The table below lists the formation energy and lattice parameter a of 6 crystals of space group Fmm2 that contain titanium, as calculated with PBE in VASP. The column giving the mean atomic mass follows from the formula and therefore carries no computational uncertainty. The calculations do not show that every one of these crystals can be produced, and a number of them are purely hypothetical.

| crystal | formation energy (eV/atom) | mean atomic mass (u) | a (Å) |
|---|---|---|---|
| Y2ZrHf2Ti3 | 0.153 | 96.20 | 6.42 |
| Y2Zr3Hf2Ti | 0.110 | 107.04 | 6.54 |
| TiTaAl9Ni | -0.260 | 44.20 | 5.46 |
| TiTaAl9W | -0.302 | 54.62 | 5.42 |
| TiTaAl9Mo | -0.353 | 47.30 | 5.42 |
| TiTaNbAl9 | -0.388 | 47.05 | 5.44 |

Taken as a whole, the data suggest that a larger lattice parameter a is usually accompanied by a higher formation energy. One departure from this pattern concerns TiTaNbAl9 and TiTaAl9W. The lattice parameter a of TiTaNbAl9 is larger (5.44 Å against 5.42 Å), while its formation energy is lower (-0.388 eV/atom against -0.302 eV/atom).